### Crystals of space group Amm2: maximum atomic spin moments

Listed here are 13 crystals of space group Amm2 with their maximum atomic spin moments. The values come from calculations with r2SCAN, run in VASP. The geometries used here come from an earlier relaxation with PBEsol. Unlike the other columns, the mean atomic mass requires no calculation beyond the formula.

| crystal | max. spin moment of an atom (μB) | mean atomic mass (u) |
|---|---|---|
| FeCoNi6B4 | 2.47 | 42.5 |
| Sr2ZrRuO6 | 1.55 | 46.4 |
| TiNbAl3Co | 1.55 | 46.8 |
| FeCo | 2.85 | 57.4 |
| MnAlBi2O6 | 3.74 | 59.6 |
| Sr2Fe4P3Br3 | 2.84 | 60.9 |
| TiAl3CoW | 1.35 | 61.9 |
| Co5PdSiGe2 | 1.35 | 63.8 |
| TaMnC2 | 2.35 | 65.0 |
| Ba2Fe4P3Br3 | 2.89 | 69.2 |
| Ni2CuAgPd2 | 0.76 | 83.6 |
| YFeNi2Pt2 | 3.07 | 108.7 |
| Fe3Pt2Re3 | 2.56 | 139.5 |

The mean atomic mass gives little guide to the maximum atomic spin moment here. Between Ni2CuAgPd2, at 0.76 μB, and MnAlBi2O6, at 3.74 μB, lie all other maximum atomic spin moments of the table. The 6 crystals that contain iron have a mean maximum atomic spin moment of 2.78 μB. The others average 1.81 μB. Similar mean atomic mass does not imply similar maximum atomic spin moment: Sr2Fe4P3Br3 (60.9 u, 2.84 μB) and TiAl3CoW (61.9 u, 1.35 μB) show this.